I ran WC calculations in SIESTA for 11 crystals that contain zinc, and the table below gives the formation energy, density and mean nearest-neighbour distance that came out of them. I included the mean atomic mass, though it comes from the formula alone and not from the calculations.

```
crystal        structure  formation energy (eV/atom)  mean atomic mass (u)  density (g/cm³)  mean nearest-neighbour distance (Å)
Zn3Te2S            P-3m1                       -0.25                  80.6            6.451                               2.7035
ZnSiTe3              R3c                        0.02                  95.3            6.112                               2.6997
Zn2SiSnSb4           I-4                        0.09                  95.6            5.357                               2.6481
Zn2Si       antifluorite                        0.17                  52.9            5.348                               2.5208
Zn2SiSnAs4           I-4                       -0.11                  72.2            5.087                               2.4365
Zn4TeSe2S           Pmm2                       -0.56                  72.4            5.142                               2.4240
ZnAg2SnS4           Ama2                       -0.37                  66.0            4.808                               2.4014
ZnSiS3               R3c                       -0.65                  37.9            3.748                               2.2978
BaSrZn2O4           Amm2                       -2.25                  52.5            6.011                               2.1437
KZn4AsO3           P-6m2                       -0.99                  47.1            4.802                               2.0909
Zn3BeO4            I-42m                       -1.84                  33.6            5.410                               1.7814
```

Zn3Te2S comes out with the largest mean nearest-neighbour distance in the table (2.7035 Å), and Zn3BeO4 with the smallest mean nearest-neighbour distance (1.7814 Å). The mean atomic mass follows the mean nearest-neighbour distance fairly well, in the sense that crystals whose mean nearest-neighbour distance is larger mostly have a higher mean atomic mass too. Not every pair fits, though. Zn3Te2S has a mean nearest-neighbour distance of 2.7035 Å and Zn2SiSnSb4 one of 2.6481 Å, so Zn3Te2S is the one with the larger mean nearest-neighbour distance, and still its mean atomic mass of 80.6 u is lower than the 95.6 u of Zn2SiSnSb4.